The rows hold 16 crystals that contain titanium. Their formation energy and net spin moment per atom are calculated values, obtained with PBE+U in VASP.

| crystal | formation energy (eV/atom) | net moment per atom (μB) |
|---|---|---|
| TiFeRuO5 (P-1) | -2.08 | 0.250 |
| TiVAgO4 (Cmcm) | -2.28 | 0.000 |
| Rb6TiVO7 (Pc) | -2.30 | 0.067 |
| Ti2CdFeO6 (Pmc2_1) | -2.64 | 0.000 |
| Ca3TiMn2O9 (P-3m1) | -2.78 | 0.000 |
| NaTiNi2F10 (Fdd2) | -2.79 | 0.214 |
| Ca3TiFe2O8 (P2_1) | -2.86 | 0.000 |
| K2Ti4Cr2O13 (C2/m) | -2.89 | 0.190 |
| Li4Ti5Mn3O16 (Cm) | -2.89 | 0.179 |
| TiTlCoF7 (Cmcm) | -2.96 | 0.300 |
| Ti4Cr2O11 (C2/m) | -2.97 | 0.353 |
| K9TiFe2F18 (P-3m1) | -3.06 | 0.300 |
| Li6TiCr2F18 (P-3m1) | -3.12 | 0.148 |
| Ti2VO5 (Cmcm) | -3.17 | 0.375 |
| GdTiO3 (Pnma) | -3.58 | 1.200 |
| GdTi2F11 (Ibam) | -3.85 | 0.500 |

Where the formation energy is higher, the net spin moment per atom is mostly smaller. TiFeRuO5 breaks the tendency. With -2.08 eV/atom, its formation energy is higher than the -2.86 eV/atom of Ca3TiFe2O8. Its net spin moment per atom of 0.250 μB is larger than the 0.000 μB of Ca3TiFe2O8.